Using UPET 0.3.1 at the PET-OMat-S level, we have calculated the elastic constant C11, elastic constant C33, elastic constant C12 and minimum optical phonon frequency of 7 crystals of space group R-3m, and the table below sets them side by side.

```
crystal,C11 (GPa),C33 (GPa),C12 (GPa),min. optical phonon at Γ (cm⁻¹)
Ag3Pd3Sn2,160.25,117.13,98.7,39.8
In2Fe3,154.60,141.23,85.6,73.7
Cu3Rh,280.36,272.84,120.1,77.9
Al3Co2,194.84,276.75,103.2,86.0
CuIr,423.52,333.29,176.8,117.1
Ta2Co9Mo,397.52,416.70,161.0,103.1
ZnPdO2,153.76,469.57,85.2,145.7
```

We can see a general tendency here: where the elastic constant C33 is higher, the minimum optical phonon frequency is mostly higher as well. Looking closely, Ta2Co9Mo and CuIr do not fit the pattern. The elastic constant C33 is 416.70 GPa for Ta2Co9Mo and 333.29 GPa for CuIr, while the minimum optical phonon frequency is 103.1 cm⁻¹ for Ta2Co9Mo and 117.1 cm⁻¹ for CuIr, so the minimum optical phonon frequency of Ta2Co9Mo is lower. The minimum optical phonon frequency ranges from 39.8 cm⁻¹ for Ag3Pd3Sn2 up to 145.7 cm⁻¹ for ZnPdO2.